## Mean nearest-neighbour distance and density of states near the Fermi level of crystals that contain molybdenum

The table below lists the mean nearest-neighbour distance and density of states near the Fermi level of 11 crystals that contain molybdenum, all calculated with r2SCAN in GPAW 26.7.0.

```
crystal              mean nearest-neighbour distance (Å)  DOS within 0.2 eV of the Fermi level (states/eV per atom)
AgMo (CsCl type)                                   2.773                                                        1.3
TiMo2 (cubic Laves)                                2.763                                                        0.5
WMo3 (Cmmm)                                        2.733                                                        0.5
TaMo7 (C2/m)                                       2.732                                                        0.5
ReMo3 (P4/mmm)                                     2.717                                                        0.8
TiAl3Co3Mo (R-3m)                                  2.619                                                        0.7
AlMo3 (Pm-3n)                                      2.548                                                        0.4
HfMoCN (R3m)                                       2.194                                                        0.4
Nb2Mo2CN3 (P3m1)                                   2.177                                                        0.4
Ti2Mo2CN (Imm2)                                    2.032                                                        0.8
MoSiC2 (P-4m2)                                     1.941                                                        0.7
```

Comparing the density of states near the Fermi level with the mean nearest-neighbour distance across the table reveals no consistent pattern. The mean nearest-neighbour distances range from 1.941 Å for MoSiC2 to 2.773 Å for AgMo.